# Computed formation energy and density of states near the Fermi level of crystals of four elements

We calculated the formation energy and density of states near the Fermi level of 14 crystals of four elements with PBEsol, using GPAW, and collected the results in the table below. The mean atomic mass in the table comes straight from the formula, not from the calculations.

```
crystal       structure  mean atomic mass (u)  formation energy (eV/atom)  DOS within 0.2 eV of the Fermi level (states/eV per atom)
CdGeH3F3           Pmmm                  30.6                     −0.9317                                                        0.1
K2MnAgF6          Fm-3m                  35.5                     −2.2718                                                        0.2
TiRuCN           P4/mmm                  43.7                     −0.2514                                                        0.9
TiNbAl3Ni3          R3m                  49.7                     −0.4469                                                        0.3
Cs2MnAgF6         Fm-3m                  54.3                     −2.3014                                                        0.2
TiAl3Ni3W           R3m                  61.1                     −0.3124                                                        0.5
TiNbPb2O6        P4/mmm                  65.1                     −2.2268                                                        0.2
Co3Pt2Si3Ge2       P3m1                  79.6                      0.0093                                                        0.9
TiPt3Si3Ge           Pm                  98.7                     −0.6069                                                        0.6
InCuAgSn             Pm                 101.2                      0.0543                                                        0.3
TiTaNb2Rh4         Amm2                 103.3                     −0.5516                                                        0.5
SrHfNi2Sb2          R3m                 104.5                     −0.6708                                                        0.2
HfTiCuSb3          Pmm2                 109.2                     −0.3852                                                        0.7
Sr2TlCdHg4         R-3m                 161.8                     −0.4199                                                        0.4
```

Crystals with a higher density of states near the Fermi level tend to have a higher formation energy as well, though not in every case. One exception is TiPt3Si3Ge compared with InCuAgSn: TiPt3Si3Ge has the higher density of states near the Fermi level of the two (0.6 states/eV per atom against 0.3 states/eV per atom), yet its formation energy is lower (−0.6069 eV/atom against 0.0543 eV/atom).